# Band gaps of crystals that contain tin

The table lists the band gaps of 11 crystals that contain tin, calculated with v2-sregTM in VASP 6.6.1. A relaxation with HSE06 precedes these calculations and supplies the structures. The calculations do not produce the mean atomic mass. It follows from the formula.

| crystal | structure | band gap (eV) | mean atomic mass (u) |
|---|---|---|---|
| Ba2ZrSnO6 | Fm-3m | 4.61 | 58 |
| ZrSnO4 | I-4m2 | 3.59 | 46 |
| Zr2TiSnO8 | C222 | 3.47 | 40 |
| ZrSiGeSnO8 | I-4m2 | 3.37 | 37 |
| SiGeSn2O8 | I-4m2 | 2.25 | 39 |
| CaSn2O5 | C2/c | 1.91 | 45 |
| SnO2 | rutile | 1.53 | 50 |
| MgAg2SnTe4 | I-4 | 0.64 | 109 |
| MgAg2SnTe4 | I-42m | 0.38 | 109 |
| MgAg2SnTe4 | Aem2 | 0.33 | 109 |
| MgAg2SnTe4 | Ama2 | 0.32 | 109 |

When we move to crystals whose mean atomic mass is higher, the band gap mostly becomes smaller. Compare Ba2ZrSnO6 with SiGeSn2O8: the mean atomic mass is 58 u for Ba2ZrSnO6 and 39 u for SiGeSn2O8, while the band gap is 4.61 eV and 2.25 eV. So the crystal with the higher mean atomic mass here has the larger band gap. Another exception comes from ZrSnO4 and ZrSiGeSnO8. The mean atomic mass of ZrSnO4 is higher (46 u versus 37 u), yet ZrSnO4 has a larger band gap than ZrSiGeSnO8, with 3.59 eV compared with 3.37 eV.